# Mean nearest-neighbour distance, shear modulus and Debye temperature of crystals of two elements

For 8 crystals of two elements, mean nearest-neighbour distance, shear modulus and Debye temperature were calculated with vdW-DF3-opt2 using Quantum ESPRESSO. The results are tabulated below.

| crystal | structure | mean nearest-neighbour distance (Å) | shear modulus (GPa) | elastic Debye temperature (K) |
|---|---|---|---|---|
| MgB2 | P6/mmm | 2.01 | 124 | 1052.36 |
| ZrN | rock salt | 2.29 | 154 | 663.13 |
| ZnO | rock salt | 2.15 | 68 | 489.95 |
| Si5Sn | I-4m2 | 2.42 | 50 | 464.87 |
| Zr3C2 | P-3m1 | 2.28 | 62 | 416.34 |
| CuO | rock salt | 2.10 | 37 | 365.42 |
| CdSe | zinc blende | 2.66 | 14 | 174.57 |
| HgSe | zinc blende | 2.69 | 12 | 134.36 |

The Debye temperature is highest for MgB2, at 1052.36 K, and lowest for HgSe, at 134.36 K. In most cases, the Debye temperature increases as the shear modulus does. An exception: the shear modulus of ZrN is higher than that of MgB2 (154 GPa against 124 GPa), whereas its Debye temperature is lower (663.13 K against 1052.36 K).